Values of net spin moments per atom for crystals that contain chlorine

This table lists the net spin moments per atom of 12 crystals that contain chlorine, calculated with PBE+D3(BJ) in GPAW 26.7.0. The mean atomic mass column comes straight from the chemical formula, not from the calculations.

```
crystal           mean atomic mass (u)  net moment per atom (μB)
Fe4AsPCl2 (P4mm)                 50.02                     1.113
MgMnPCl (R3m)                    36.42                     1.078
NiBrCl (R3m)                     58.02                     0.667
VBiAs2Cl2 (Pm)                   80.11                     0.297
TiRhCl6 (C2)                     45.43                     0.125
VInAs2Cl2 (Amm2)                 64.42                     0.120
VSbI4Cl4 (Pmmm)                  82.21                     0.087
Ti2I3Cl3 (Amm2)                  72.85                     0.040
ZnFeAsCl (Cm)                    57.90                     0.000
ZnCoAsCl (Cm)                    58.67                     0.000
VBrCl (Cm)                       55.43                     0.000
MnZnAsCl (Cm)                    57.67                     0.000
```

NiBrCl and ZnCoAsCl have nearly the same mean atomic mass (58.02 u and 58.67 u), but clearly different values of net spin moment per atom: 0.667 μB and 0.000 μB. There is no clear connection between the mean atomic mass and the net spin moment per atom for these crystals. The mean net spin moment per atom is 0.000 μB across the 3 crystals that contain zinc, compared with 0.392 μB across the others.